# Table of band gaps for crystals that contain sodium

This file holds band gaps for 12 crystals that contain sodium. The values come from r2SCANh calculations run in VASP. The crystal structures were relaxed with PBEsol before these calculations. The mean atomic mass is not a calculated result. It follows from the formula.

```
crystal        structure  band gap (eV)  mean atomic mass (u)
Na2Te3              Cmce          1.028                 85.76
NaI            CsCl type          3.664                 74.95
Na2Te       antifluorite          3.183                 57.86
Na2Se3            Cmc2_1          1.264                 56.58
BaNaCeSbO6         F-43m          3.424                 51.82
Na3LiBr4           Pm-3m          5.793                 49.44
NaLiTaNbO6            R3          5.508                 39.98
NaMnCl3              R-3          4.757                 36.86
KNa2ScF6           Fm-3m          6.992                 24.40
NaPF6              Fm-3m          9.264                 20.99
NaHF2               R-3m          8.782                 15.50
NaAgB2H8            P3m1          4.580                 13.38
```

The table shows a trend. Where the band gap is larger, the mean atomic mass is mostly lower. Compare Na3LiBr4 and NaAgB2H8. Na3LiBr4 has the larger band gap, 5.793 eV against 4.580 eV. But its mean atomic mass is higher, 49.44 u against 13.38 u. 3 crystals in the table contain fluorine. Their mean band gap is 8.346 eV, against 3.689 eV for the rest.

Some of these crystals exist only on paper. The calculations do not show which ones can be made.